We calculated minimum direct gap and effective electron mass for 7 crystals of space group P4mm with r2SCAN in VASP, and the results are collected in the table below. We did not relax the structures in this step. That had already been done with PBEsol.

| crystal | minimum direct gap (eV) | electron mass (mₑ) |
|---|---|---|
| Na2Mg2CS | 1.35 | 0.215 |
| Ba2HfTiO6 | 2.97 | 0.699 |
| KInBrCl | 3.29 | 0.364 |
| CsInBrCl | 3.27 | 0.354 |
| CaZrTiPbO6 | 3.07 | 0.836 |
| RbInBrCl | 3.30 | 0.351 |
| CaSc2Sn2 | 0.45 | 0.539 |

Knowing the minimum direct gap of a crystal here tells you little about its effective electron mass. For effective electron mass, the range runs from 0.215 mₑ for Na2Mg2CS up to 0.836 mₑ for CaZrTiPbO6.